### Calculated formation energy, lattice parameter b, volume per atom and lattice parameter c of crystals of space group Cc that contain selenium

The table lists the formation energy, lattice parameter b, volume per atom and lattice parameter c of 6 crystals of space group Cc that contain selenium, calculated with HSE06 in VASP.

\begin{tabular}{lrrrr}
\hline
crystal & formation energy (eV/atom) & b (Å) & volume per atom (Å³) & c (Å) \\
\hline
Ga2Se3 & -0.70 & 11.854 & 25.34 & 6.6975 \\
Ga2Te2Se & -0.51 & 12.476 & 30.08 & 7.1879 \\
Al2TeSeS & -0.94 & 10.162 & 27.24 & 7.1881 \\
Ga2TeSeS & -0.65 & 10.226 & 27.76 & 7.2278 \\
AlGaTeSeS & -0.79 & 10.193 & 27.59 & 7.2495 \\
InCdAgSe3 & -0.61 & 12.954 & 28.56 & 7.5092 \\
\hline
\end{tabular}

The largest lattice parameter b belongs to InCdAgSe3, at 12.954 Å. The smallest lattice parameter b belongs to Al2TeSeS, at 10.162 Å. A higher formation energy mostly goes with a larger lattice parameter b in this table. Compare Ga2Te2Se and InCdAgSe3: formation energy −0.51 eV/atom against −0.61 eV/atom, lattice parameter b 12.476 Å against 12.954 Å. Despite the higher formation energy, Ga2Te2Se has the smaller lattice parameter b.